**Calculated electron affinity, minimum direct gap and ionisation energy for films that contain copper**

The table lists 7 films that contain copper with their electron affinity, minimum direct gap and ionisation energy. All values were calculated with LAK in VASP. A prior relaxation with PBEsol provided the crystal structures.

```
crystal	crystal structure	film	electron affinity (eV)	minimum direct gap (eV)	ionisation energy (eV)
LaCuSeO(100)	P4/nmm	6.0 Å	2.169	1.2	3.311
KCu3S2(100)	C2/m	19.8 Å	2.794	0.8	3.465
AlGaCu2O4(001)	Pnnm	4.4 Å	3.597	1.1	4.682
ScCuS2(11-20)	P3m1	9.3 Å	3.696	1.5	5.073
Cu2O(111)	Pn-3m	9.8 Å	4.103	0.8	4.893
Cu4SO(110)	P-43m	9.6 Å	5.004	0.3	5.310
LiCuO2(100)	C2/m	12.5 Å	5.688	1.1	6.429
```

The ionisation energy reaches its maximum for LiCuO2(100) and its minimum for LaCuSeO(100). The two values are 6.429 eV and 3.311 eV. A trend is visible. Crystals with a higher ionisation energy mostly show a larger electron affinity. ScCuS2(11-20) is an exception. Its ionisation energy is higher than that of Cu2O(111) (5.073 eV against 4.893 eV). Yet its electron affinity, 3.696 eV, is smaller than that of Cu2O(111), 4.103 eV.